### Table of formation energy and maximum zone-centre phonon frequency without LO shift for crystals that contain osmium

For 6 crystals that contain osmium, the formation energy and maximum zone-centre phonon frequency without LO shift were calculated with MACE-MPA-0 in MACE 0.3.16 and are given in the table.

| crystal | structure | formation energy (eV/atom) | max. phonon at Γ, no LO shift (cm⁻¹) |
|---|---|---|---|
| CaOsSe3 | I4/mcm | -0.569 | 235 |
| Li2TaOsSe6 | R3 | -0.458 | 309 |
| RbOs2S6 | Fd-3m | -0.181 | 373 |
| Ba2AlOsO6 | Fm-3m | -2.377 | 692 |
| Li2FeOsN6 | R-3 | 0.511 | 695 |
| Ba2CdOsC6 | Fm-3m | 1.598 | 699 |

A formation energy of 1.598 eV/atom is calculated for Ba2CdOsC6, the highest value in the table. The lowest, -2.377 eV/atom, belongs to Ba2AlOsO6. A tendency is seen for the formation energy to be higher in crystals whose maximum zone-centre phonon frequency without LO shift is higher. This does not hold for Ba2AlOsO6 and Li2TaOsSe6. The maximum zone-centre phonon frequency without LO shift of Ba2AlOsO6 is higher, 692 cm⁻¹ against 309 cm⁻¹, while its formation energy is lower, -2.377 eV/atom against -0.458 eV/atom. The maximum zone-centre phonon frequency without LO shift of Ba2AlOsO6 (692 cm⁻¹) is close to that of Li2FeOsN6 (695 cm⁻¹), while the formation energy differs markedly: -2.377 eV/atom against 0.511 eV/atom.